Below are mean nearest-neighbour distance and longitudinal speed of sound for 12 crystals that contain tin, as obtained from calculations with MACE-MPA-0+D3(BJ) in MACE.

| crystal | structure | mean nearest-neighbour distance (Å) | longitudinal speed of sound (km/s) |
|---|---|---|---|
| SrCaSn2O6 | Fm-3m | 2.200 | 6.884 |
| Sr2HfSnO6 | P4/m | 2.177 | 6.290 |
| SiGeSn2O8 | Cmm2 | 1.878 | 7.763 |
| Sn2TeS3 | R-3m | 2.637 | 3.713 |
| MgZn3Si2Sn2O12 | R3 | 1.887 | 6.141 |
| ZnSnSbP | I2_12_12_1 | 2.487 | 4.091 |
| CdSnO3 | R32 | 2.121 | 5.472 |
| SnO2 | rutile | 2.074 | 6.629 |
| HfSi2SnO8 | I-4m2 | 1.715 | 7.457 |
| Ba3ZrSn2O9 | Cmmm | 2.247 | 6.203 |
| ZnCdSnO4 | Pmma | 2.045 | 5.518 |
| HfAl2SnO6 | P4/mmm | 1.984 | 7.020 |

Where the mean nearest-neighbour distance is larger, the longitudinal speed of sound is usually lower. SrCaSn2O6 and MgZn3Si2Sn2O12 do not follow this tendency. SrCaSn2O6 has the larger mean nearest-neighbour distance (2.200 Å against 1.887 Å), but its longitudinal speed of sound is higher (6.884 km/s against 6.141 km/s). Of all entries, Sn2TeS3 shows the largest mean nearest-neighbour distance (2.637 Å) and HfSi2SnO8 the smallest (1.715 Å). Similar mean nearest-neighbour distance does not imply similar longitudinal speed of sound: SiGeSn2O8 (1.878 Å, 7.763 km/s) and MgZn3Si2Sn2O12 (1.887 Å, 6.141 km/s) are an example.